Calculations with PBE in VASP yield the band gap, elastic constant C11 and elastic constant C12 of 9 crystals of space group Fm-3m that contain lead, which the table collects.

\begin{tabular}{lrrr}
\hline
crystal & band gap (eV) & C11 (GPa) & C12 (GPa) \\
\hline
SrTi2PbO6 & 1.88 & 295.2 & 108.86 \\
TiSnPb2O6 & 2.52 & 262.9 & 106.68 \\
HfTiPb2O6 & 2.41 & 296.4 & 105.82 \\
FePb2H6 & 0.84 & 94.1 & 32.18 \\
Ca6SnPbO2 & 0.00 & 102.8 & 28.55 \\
Sr6SnPbO2 & 0.00 & 83.5 & 22.46 \\
Li3Pb & 0.00 & 33.6 & 21.17 \\
Ba6SnPbO2 & 0.00 & 67.4 & 19.66 \\
Cs2PbF6 & 3.74 & 17.7 & 8.70 \\
\hline
\end{tabular}

Crystals with a higher elastic constant C11 tend to have a higher elastic constant C12 as well, though not without exception. Compare HfTiPb2O6 and SrTi2PbO6: the first has the higher elastic constant C11, 296.4 GPa against 295.2 GPa, but its elastic constant C12 is lower, 105.82 GPa against 108.86 GPa.